**Crystals of space group P4/mmm: density of states near the Fermi level, minimum optical phonon frequency and elastic constant C13**

For 9 crystals of space group P4/mmm, I give the density of states near the Fermi level, minimum optical phonon frequency and elastic constant C13 below. These are calculated values, obtained with LDA as implemented in SIESTA 5.4.2.

| crystal | DOS within 0.2 eV of the Fermi level (states/eV per atom) | min. optical phonon at Γ (cm⁻¹) | C13 (GPa) |
|---|---|---|---|
| CuIr | 1.458 | 180 | 252 |
| NiRu | 1.332 | 183 | 254 |
| TaNbGe2 | 0.669 | −44 | 46 |
| RhW | 0.462 | 140 | 232 |
| Al2NiRh | 0.401 | 159 | 175 |
| Al2NiRu | 0.347 | 174 | 139 |
| Al2NiCu | 0.214 | 156 | 150 |
| SrAgO2 | 0.158 | 90 | 34 |
| ReMoO6 | 0.152 | 32 | 50 |

Of all entries, NiRu shows the highest elastic constant C13, 254 GPa. At the other end is SrAgO2, with 34 GPa. Crystals with a higher minimum optical phonon frequency mostly have a higher elastic constant C13 as well, though not in every case. Compare Al2NiRu with RhW: Al2NiRu has the higher minimum optical phonon frequency (174 cm⁻¹ versus 140 cm⁻¹), but an elastic constant C13 (139 GPa) that is lower than that of RhW (232 GPa). I report imaginary phonon frequencies with a minus sign. A structure that has one is not stable in the form shown.